**Calculated volume per atom, formation energy and minimum direct gap of crystals that contain carbon**

This table collects our PBEsol+D3(BJ) results for the volume per atom, formation energy and minimum direct gap of 9 crystals that contain carbon. We run all calculations in GPAW.

| crystal | volume per atom (Å³) | formation energy (eV/atom) | minimum direct gap (eV) |
|---|---|---|---|
| LiAlC (half-Heusler) | 9.59 | -0.149 | 3.39 |
| LiGaC (half-Heusler) | 10.03 | 0.087 | 1.94 |
| CO2 (Fd-3m) | 10.45 | -0.397 | 3.99 |
| GeC (wurtzite) | 11.81 | 0.345 | 2.97 |
| GeC (zinc blende) | 11.83 | 0.343 | 3.52 |
| LiInC (half-Heusler) | 12.39 | 0.354 | 0.27 |
| GeSnC2 (P-4m2) | 13.61 | 0.573 | 1.53 |
| GePbC2 (P-4m2) | 14.47 | 0.971 | 0.59 |
| GeC (P6_3/mmc) | 16.94 | 0.950 | 1.03 |

The minimum direct gap is largest for CO2, at 3.99 eV, and smallest for LiInC, at 0.27 eV. In most cases, a higher formation energy goes with a smaller minimum direct gap. The tendency does not hold for GeC (P6_3/mmc) and LiInC. Although GeC (P6_3/mmc) has the higher formation energy of the two, 0.950 eV/atom against 0.354 eV/atom, its minimum direct gap of 1.03 eV is larger than the 0.27 eV of LiInC. The series LiAlC 3.39 eV, LiGaC 1.94 eV, LiInC 0.27 eV replaces one element by the next one down the group, and each step lowers the minimum direct gap.